This entry collects lattice parameter c and minimum direct gap for 6 crystals of space group Pmc2_1. The values come from r2SCAN+D3(BJ)-ATM calculations carried out in the unnamed plane-wave code.

| crystal | c (Å) | minimum direct gap (eV) |
|---|---|---|
| MgZnTe2 | 7.2615 | 2.21 |
| MgZnSe2 | 6.6817 | 2.56 |
| MgZnO2 | 5.1362 | 2.69 |
| CaAlNO | 5.1270 | 2.83 |
| ZnAlNO | 5.0732 | 2.93 |
| MgZnS2 | 6.3438 | 3.36 |

The minimum direct gap is largest for MgZnS2, at 3.36 eV, and smallest for MgZnTe2, at 2.21 eV. The lattice parameter c and the minimum direct gap tend to move in opposite directions across the table. MgZnS2 does not follow this pattern: its minimum direct gap is larger than that of CaAlNO (3.36 eV against 2.83 eV), yet its lattice parameter c is larger (6.3438 Å against 5.1270 Å).